Calculated elastic constant C33, mean nearest-neighbour distance and elastic constant C12 of crystals of space group R3 that contain oxygen

Listed below are 15 crystals of space group R3 that contain oxygen with their elastic constant C33, mean nearest-neighbour distance and elastic constant C12, as obtained from MACE-MPA-0 calculations in MACE 0.3.16.

| crystal | C33 (GPa) | mean nearest-neighbour distance (Å) | C12 (GPa) |
|---|---|---|---|
| Li2TaPO6 | 330.4 | 1.8119 | 50.71 |
| Mg2TiSiO6 | 275.9 | 1.8668 | 134.30 |
| Al3GaO6 | 398.7 | 1.8840 | 159.20 |
| Ti2GaCuO6 | 248.6 | 1.9224 | 163.59 |
| LiAlSn2O6 | 249.7 | 1.9858 | 103.95 |
| NaLiIr2O6 | 167.4 | 1.9890 | 117.21 |
| Sc2Ga3In3O12 | 227.4 | 2.0246 | 141.40 |
| LaTiRu2O6 | 201.1 | 2.0539 | 160.49 |
| Sc2TiInO6 | 231.9 | 2.0581 | 127.22 |
| LuSc3O6 | 235.6 | 2.0885 | 135.93 |
| LaScRu2O6 | 129.3 | 2.1026 | 158.54 |
| ZnGeSn2O6 | 189.5 | 2.1079 | 136.17 |
| NaHf2BiO6 | 175.4 | 2.1225 | 93.27 |
| LaRu2BiO6 | 117.9 | 2.1291 | 165.22 |
| LuYSc2O6 | 215.6 | 2.1422 | 136.38 |

The mean nearest-neighbour distance is largest for LuYSc2O6 (2.1422 Å) and smallest for Li2TaPO6 (1.8119 Å). Where the mean nearest-neighbour distance is larger, the elastic constant C33 is mostly lower. Against the trend, LuSc3O6, although its mean nearest-neighbour distance (2.0885 Å) is larger than that of NaLiIr2O6 (1.9890 Å), has an elastic constant C33 of 235.6 GPa, which is higher than the 167.4 GPa of NaLiIr2O6.